### The mean nearest-neighbour distance and density of crystals that contain tin

For 8 crystals that contain tin, we calculated the mean nearest-neighbour distance and density with r2SCAN, using VASP, and gathered the results in the table. Unlike the other properties, the mean atomic mass needs no calculation beyond simple arithmetic, since it comes straight from the formula.

| crystal | mean atomic mass (u) | mean nearest-neighbour distance (Å) | density (g/cm³) |
|---|---|---|---|
| Ni2AgSn (F-43m) | 86.0 | 2.6695 | 9.75 |
| InNiSn2 (P-6m2) | 102.7 | 2.6763 | 7.61 |
| CdSnO3 (R3m) | 55.8 | 2.1433 | 6.89 |
| Sn3As2 (Pn-3m) | 101.2 | 2.9202 | 5.48 |
| Ge11Sn5 (Pm) | 87.0 | 2.5203 | 5.44 |
| Zn2GeSnAs4 (I-42m) | 77.7 | 2.4701 | 5.41 |
| CsSnI2Br (P4/mmm) | 117.1 | 3.2647 | 4.28 |
| ZrSnS4 (I-4m2) | 56.4 | 2.5307 | 3.61 |

There is a clear tendency here for a higher mean atomic mass to come with a larger mean nearest-neighbour distance. InNiSn2 and Sn3As2 go against this trend. InNiSn2 has the higher mean atomic mass (102.7 u against 101.2 u), yet its mean nearest-neighbour distance is smaller, at 2.6763 Å against 2.9202 Å. Of all the crystals here, CsSnI2Br has the largest mean nearest-neighbour distance (3.2647 Å) and CdSnO3 the smallest (2.1433 Å).